We calculate the formation energy, mean nearest-neighbour distance and density of 8 crystals of space group I4/mcm that contain gallium with PET-OMAD-S, using UPET, and collect the results in the table below. The column with the mean atomic mass follows from the formula and does not depend on the calculations.

```
crystal   formation energy (eV/atom)  mean atomic mass (u)  mean nearest-neighbour distance (Å)  density (g/cm³)
GaS                            −0.50                  50.9                                 2.47              4.2
GaInSe2                        −0.47                  85.6                                 2.61              5.8
GaTlS2                         −0.61                  84.6                                 2.50              6.1
GaInTe2                        −0.27                 109.9                                 2.83              6.4
Zr2Ga                          −0.50                  84.1                                 2.80              7.1
GaTlSe2                        −0.53                 108.0                                 2.63              7.1
La3GaIn4                       −0.51                 118.2                                 3.05              7.2
Hf2Ga                          −0.45                 142.2                                 2.76             12.3
```

Of all entries, La3GaIn4 shows the largest mean nearest-neighbour distance (3.05 Å) and GaS the smallest (2.47 Å). In general, a larger mean nearest-neighbour distance goes with a higher density in this table. GaInTe2 and Hf2Ga go against the tendency. The mean nearest-neighbour distance of GaInTe2 is larger (2.83 Å, compared with 2.76 Å), and still its density is lower: 6.4 g/cm³ compared with 12.3 g/cm³.